We compute the maximum atomic spin moments of 11 crystals that contain palladium with r2SCAN-L, using VASP, and collect the results in the table below. All calculations use structures that we first relax with PBEsol. The mean atomic mass column reflects the composition only and is not a result of the calculations.

```
crystal     structure  max. spin moment of an atom (μB)  mean atomic mass (u)
CrPdPt2        P4/mmm                             2.893                   137
Cr2Pd3Pt3        Fmmm                             2.915                   126
CoPdPtRu         Pmmm                             1.956                   115
CoCuPdPt         Pmmm                             2.047                   106
FeCoPdPt         Pmmm                             3.064                   104
Cr2Pd5Pt       I4/mmm                             2.998                   104
CoPd3        P6_3/mmc                             2.133                    95
CrPd3      Cu3Au type                             3.068                    93
CoPd             Pmma                             1.981                    83
Co5Pd3           Amm2                             1.915                    77
FeCo2Pd        P4/mmm                             2.849                    70
```

The mean atomic mass and the maximum atomic spin moment show no clear relation in this table. With 3.068 μB, CrPd3 reaches the largest maximum atomic spin moment of the set. Co5Pd3 marks the other end with 1.915 μB.